**Overview of crystals that contain lanthanum with calculated minimum direct gaps**

The table lists the minimum direct gaps of 9 crystals that contain lanthanum, calculated with PBE in CP2K. The crystal structures come from a prior relaxation with PBEsol. The mean atomic mass in the table follows from the formula and is not a calculated result.

| crystal | minimum direct gap (eV) | mean atomic mass (u) |
|---|---|---|
| KLaTi2O6 (I-42m) | 1.9 | 36.97 |
| LaNbO4 (P-4m2) | 2.1 | 49.30 |
| LaBN2 (P-1) | 2.4 | 44.43 |
| La2ScGaO6 (Fm-3m) | 3.0 | 48.85 |
| LaVO4 (I4_1/amd) | 3.0 | 42.31 |
| La3ScO6 (P3m1) | 3.5 | 55.77 |
| LaTaO4 (P2_1/c) | 3.7 | 63.98 |
| NaLaHf2O6 (Pmm2) | 4.1 | 61.49 |
| LaCl3 (P6_3/m) | 4.5 | 61.31 |

The minimum direct gap ranges from 1.9 eV for KLaTi2O6 to 4.5 eV for LaCl3. The table shows a tendency for the minimum direct gap to increase along with the mean atomic mass. The tendency does not hold between LaNbO4 and LaVO4: the mean atomic mass is 49.30 u for LaNbO4 and 42.31 u for LaVO4, but the minimum direct gap is 2.1 eV for LaNbO4 and 3.0 eV for LaVO4, so LaNbO4 has the smaller minimum direct gap.